This table holds calculated lattice parameter c, Fermi velocity and density of states at the Fermi level for 9 crystals of space group R-3m that contain carbon. The method is PBEsol, the unnamed program.

| crystal | c (Å) | mean Fermi velocity (×10⁵ m/s) | DOS at the Fermi level (states/eV per atom) |
|---|---|---|---|
| YHfC2 | 16.8604 | 6.015 | 0.5 |
| ErZrC2 | 16.6881 | 1.259 | 1.8 |
| YTaC2 | 16.6305 | 5.666 | 0.2 |
| ErNbC2 | 16.4075 | 0.938 | 1.7 |
| ErTaC2 | 16.4034 | 0.925 | 1.7 |
| ErVC2 | 15.8823 | 0.993 | 1.7 |
| TaWC2 | 15.1745 | 7.833 | 0.4 |
| TaMoC2 | 15.1438 | 6.197 | 0.4 |
| TaCrC2 | 14.3103 | 3.885 | 0.5 |

- As a rule, where the Fermi velocity is higher, the density of states at the Fermi level is lower.
- Compare ErZrC2 with ErNbC2: Fermi velocity 1.259 ×10⁵ m/s against 0.938 ×10⁵ m/s, density of states at the Fermi level 1.8 states/eV per atom against 1.7 states/eV per atom. The Fermi velocity of ErZrC2 is higher, and still its density of states at the Fermi level is higher.
- The mean Fermi velocity is 1.029 ×10⁵ m/s among the 4 crystals that contain erbium and 5.919 ×10⁵ m/s among the rest.